# Calculated effective electron mass and band gap for crystals of three elements

Here are 15 crystals of three elements with their effective electron mass and band gap. The values come from revPBE calculations run in GPAW. Before these calculations, the structures had been relaxed with PBEsol. Mean atomic mass comes from the formula alone, not from the calculations.

| crystal | structure | mean atomic mass (u) | electron mass (mₑ) | band gap (eV) |
|---|---|---|---|---|
| TlBiI4 | Cmmm | 153.5 | 0.304 | 0.833 |
| ZnHg2Te3 | C2 | 141.6 | 0.238 | 0.411 |
| TlBiBr4 | Cmmm | 122.2 | 0.393 | 1.167 |
| PbClF | P4/nmm | 87.2 | 0.429 | 3.543 |
| HfSO | P2_13 | 75.5 | 0.920 | 2.911 |
| TaNbN2 | Imm2 | 75.5 | 0.469 | 0.433 |
| Zn2HgS3 | I-4m2 | 71.3 | 0.133 | 1.135 |
| Ga3As2P | Imm2 | 65.0 | 0.065 | 1.058 |
| BaTeO4 | I4_1/a | 54.8 | 0.533 | 2.717 |
| Ge2SnC3 | Cc | 50.0 | 0.319 | 1.449 |
| CsSbF6 | R-3 | 46.1 | 0.936 | 5.424 |
| SiSn3O8 | Immm | 42.7 | 0.227 | 1.565 |
| MgZn2S3 | I-4m2 | 41.9 | 0.213 | 2.651 |
| ZrGe2O6 | C222 | 36.9 | 1.046 | 4.225 |
| SiGeO4 | F-43m | 27.5 | 0.522 | 4.332 |

As a rule, though with exceptions, the band gap is larger where the effective electron mass is larger. This does not hold for TaNbN2 and MgZn2S3, though: the effective electron mass of TaNbN2 is larger (0.469 mₑ compared with 0.213 mₑ), yet its band gap is smaller than that of MgZn2S3 (0.433 eV compared with 2.651 eV). The largest effective electron mass belongs to ZrGe2O6 (1.046 mₑ), the smallest to Ga3As2P (0.065 mₑ). Mean effective electron mass: 0.195 mₑ for the 3 crystals that contain zinc, 0.514 mₑ for all others. Look at HfSO and CsSbF6: effective electron mass of 0.920 mₑ and 0.936 mₑ, nearly equal, band gap of 2.911 eV and 5.424 eV, clearly not.